The table below lists the maximum zone-centre phonon frequency without LO shift and lattice parameter a of 6 crystals of space group Im-3m that contain ruthenium, and every value in it was calculated with PET-OMat-S in UPET.

| crystal | max. phonon at Γ, no LO shift (cm⁻¹) | a (Å) |
|---|---|---|
| Al4RhRu3 | 343.9 | 6.0046 |
| NiRu7 | 211.5 | 6.0548 |
| CoRu7 | 209.4 | 6.0653 |
| PtRu7 | 201.5 | 6.1436 |
| Ti4Al3Ru | 364.9 | 6.3167 |
| Ta4Al3Ru | 300.5 | 6.4255 |

Reading down the column, we find that the lattice parameter a is largest for Ta4Al3Ru, at 6.4255 Å, and smallest for Al4RhRu3, at 6.0046 Å. Knowing the lattice parameter a of a crystal in this table does not tell us much about its maximum zone-centre phonon frequency without LO shift, since the two show no clear relation here. The mean lattice parameter a is 6.2489 Å for the 3 crystals that contain aluminium and 6.0879 Å for the crystals that remain.